Scope: 11 crystals that contain silicon. Quantities: elastic constant C11, Debye temperature and shear modulus. Method: PBEsol, run in the unnamed plane-wave code.

```
crystal,structure,C11 (GPa),elastic Debye temperature (K),shear modulus (GPa)
AlAgSiTe4,I-4,49,202.1,19.27
ZrNbSi,P3m1,177,296.1,34.30
ZrTa2SiC4,P3m1,293,372.9,57.16
Zr3Si3N8,P-6,160,381.2,30.04
V2CoNi2Si4,P3m1,258,495.9,67.19
Si2SnC,P31m,211,501.1,69.21
Hf2TiSiO8,I-4m2,381,505.3,78.83
Si3Ge,P3m1,177,518.5,58.77
NbSi2,P6_422,374,688.8,149.48
Si3N4,I-43d,374,1010.1,145.71
Si4GeC5,I-4,417,1019.5,179.03
```

Crystals with a higher shear modulus mostly have a higher Debye temperature as well. One exception is Si2SnC against Si3Ge: Si2SnC has the higher shear modulus (69.21 GPa against 58.77 GPa), yet its Debye temperature is lower (501.1 K against 518.5 K). Si4GeC5 has the highest Debye temperature in the table, 1019.5 K, and AlAgSiTe4 the lowest, 202.1 K.